# Mean nearest-neighbour distance and shear modulus across crystals of space group Pm-3m

For this table we took 15 crystals of space group Pm-3m and ran PBE calculations in CP2K to get their mean nearest-neighbour distance and shear modulus. The mean atomic mass column came from the formulas, not from the calculations.

| crystal | mean nearest-neighbour distance (Å) | shear modulus (GPa) | mean atomic mass (u) |
|---|---|---|---|
| RhRu3N | 2.17 | 136.9 | 84.03 |
| ZrHf3N4 | 2.27 | 157.4 | 85.34 |
| Hf4C3N | 2.31 | 199.0 | 95.50 |
| Na3LiH4 | 2.35 | 22.9 | 9.99 |
| Sc3TlN | 2.42 | 78.6 | 70.65 |
| Sc3SnB | 2.52 | 68.4 | 52.88 |
| Ca3GeN | 2.63 | 35.3 | 41.37 |
| Li4BrCl3 | 2.63 | 20.9 | 26.75 |
| Ge4TeS3 | 2.82 | 45.0 | 64.29 |
| La3PbC | 2.85 | 38.9 | 127.19 |
| Ca3GeP | 2.94 | 21.4 | 44.77 |
| Na4Br3Cl | 2.98 | 12.4 | 45.89 |
| Ca3GeAs | 2.99 | 19.1 | 53.56 |
| Sn | 3.11 | 13.3 | 118.71 |
| Sr4TeSe3 | 3.22 | 26.1 | 89.37 |

Looking down the shear modulus column, Hf4C3N came out on top with 199.0 GPa, while Na4Br3Cl was at the other end with 12.4 GPa. Crystals whose shear modulus was higher usually had a mean nearest-neighbour distance that was smaller, with some exceptions. Ge4TeS3 and Na3LiH4 were among the cases that broke the trend. With 45.0 GPa, Ge4TeS3 had a shear modulus that was higher than the 22.9 GPa of Na3LiH4, and still its mean nearest-neighbour distance of 2.82 Å was larger than the 2.35 Å of Na3LiH4. We grouped together the 5 crystals that contain nitrogen. Their shear modulus averaged 121.4 GPa, while the other crystals averaged 28.8 GPa.